Effective electron mass and effective hole mass of crystals of space group P3m1

So we have 10 crystals of space group P3m1. For each, the table shows the effective electron mass and effective hole mass, calculated with PBE+D3(BJ). The code was GPAW. Structures first, then these numbers. The structures were relaxed with PBEsol.

| crystal | electron mass (mₑ) | hole mass (mₑ) |
|---|---|---|
| MgZnHgTe3 | 0.1 | 0.1 |
| ZnCd3Se4 | 0.1 | 0.2 |
| Mg2HgTe3 | 0.1 | 0.2 |
| Zn2TeSe | 0.1 | 0.2 |
| Zn3Se2S | 0.1 | 0.3 |
| MgZn2CdS4 | 0.2 | 0.5 |
| Mg6Cd2Se3S5 | 0.2 | 0.4 |
| GaAlN2 | 0.2 | 0.6 |
| Al5GaN6 | 0.3 | 0.8 |
| Al3As2P | 0.3 | 0.3 |

Put the effective hole mass next to the effective electron mass. Mostly, when one goes up, so does the other. Here's an exception. The effective hole mass of MgZn2CdS4, 0.5 mₑ, is larger than the 0.3 mₑ of Al3As2P. Even so, the effective electron mass of MgZn2CdS4 is smaller: 0.2 mₑ, where Al3As2P has 0.3 mₑ. Average the effective hole mass over the 3 crystals that contain aluminium. You get 0.6 mₑ. Over the rest, 0.3 mₑ.